### Crystals of space group I4/mmm: Fermi velocity, volume per atom and density of states near the Fermi level

This entry covers 16 crystals of space group I4/mmm. Their Fermi velocity, volume per atom and density of states near the Fermi level were calculated with LDA, using VASP. Mean atomic masses are taken from the formulas.

```
crystal,mean Fermi velocity (×10⁵ m/s),volume per atom (Å³),DOS within 0.2 eV of the Fermi level (states/eV per atom),mean atomic mass (u)
PdBi2,9.0,23.557,0.4,174.8
AlSn2,11.6,22.870,0.5,88.1
Zr2Cu,4.2,18.220,0.6,82.0
Au,13.9,16.729,0.3,197.0
AlAg2,12.1,15.525,0.2,80.9
LiAg3,11.0,15.338,0.3,82.6
Pt2Si,10.6,15.140,0.2,139.4
NbSi2,6.6,14.322,0.3,49.7
Pd3Pt,2.8,14.318,2.0,128.6
TaSi2,7.7,14.256,0.3,79.0
WP2,6.8,13.291,0.6,81.9
LaO2,5.7,12.889,0.4,57.0
VSi2,5.0,12.343,0.4,35.7
Cu,11.1,11.002,0.3,63.5
AlNi2,4.1,10.911,0.6,48.1
Co,3.2,10.190,1.4,58.9
```

Of all entries, Au shows the highest Fermi velocity (13.9 ×10⁵ m/s). The lowest Fermi velocity belongs to Pd3Pt (2.8 ×10⁵ m/s). A higher Fermi velocity usually goes with a lower density of states near the Fermi level here. This is a tendency, not a strict rule.

Compare AlSn2 with NbSi2. The Fermi velocity of AlSn2 is higher, at 11.6 ×10⁵ m/s versus 6.6 ×10⁵ m/s. Its density of states near the Fermi level, at 0.5 states/eV per atom versus 0.3 states/eV per atom, is higher all the same. In the series VSi2 5.0 ×10⁵ m/s, NbSi2 6.6 ×10⁵ m/s, TaSi2 7.7 ×10⁵ m/s, one element moves down its group of the periodic table. The Fermi velocity rises at each step.